This section collects band gaps for 7 crystals of three elements. The values are results of LDA calculations carried out with VASP 6.6.1. Note on the table: the mean atomic mass follows from the formula and is not an output of the calculations.

```
crystal    structure  mean atomic mass (u)  band gap (eV)
TeSeO6           R-3                  37.8           1.11
Li7TaS6           R3                  30.1           1.17
Si2GeO6           C2                  25.0           4.76
Al3GaSb4  I2_12_12_1                  79.7           0.93
AlCo2Pb2       P-3m1                 111.8           0.00
PdPt3Ge4          Pm                 122.8           0.00
HfTa2C3       I4/mmm                  96.1           0.00
```

There is a general tendency for the mean atomic mass to be lower in crystals whose band gap is larger.